## Crystals of three elements and their calculated minimum direct gaps

We calculated the minimum direct gaps of 12 crystals of three elements using HSE06@PBE as implemented in GPAW, and the results are collected in the following table. The geometries were taken from earlier relaxations performed with PBEsol. The mean atomic mass requires no calculation, as it is fixed by the chemical formula.

| crystal | structure | mean atomic mass (u) | minimum direct gap (eV) |
|---|---|---|---|
| BaICl | half-Heusler | 99.9 | 5.618 |
| AlGa5As6 | R3 | 68.8 | 1.354 |
| Hf3GeO8 | P3 | 61.3 | 6.202 |
| Zn2SeS | P6_3mc | 60.4 | 2.630 |
| Ta3NbO10 | Amm2 | 56.8 | 4.695 |
| MgTa2O6 | P-42_1m | 53.6 | 5.247 |
| CdGeN2 | R-3m | 53.3 | 1.935 |
| La2SO6 | C2/c | 45.1 | 7.856 |
| K5AgS3 | P-62m | 44.4 | 2.198 |
| LiNbO3 | cubic perovskite | 29.6 | 4.393 |
| NaZnF3 | cubic perovskite | 29.1 | 7.615 |
| MgSiP2 | I-42d | 28.6 | 1.935 |

Within this table, the minimum direct gap and the mean atomic mass show no clear relation to each other. Averaged over the 5 crystals that contain oxygen, the minimum direct gap is 5.679 eV, compared with 3.326 eV for the others. The minimum direct gap is largest for La2SO6 (7.856 eV) and smallest for AlGa5As6 (1.354 eV).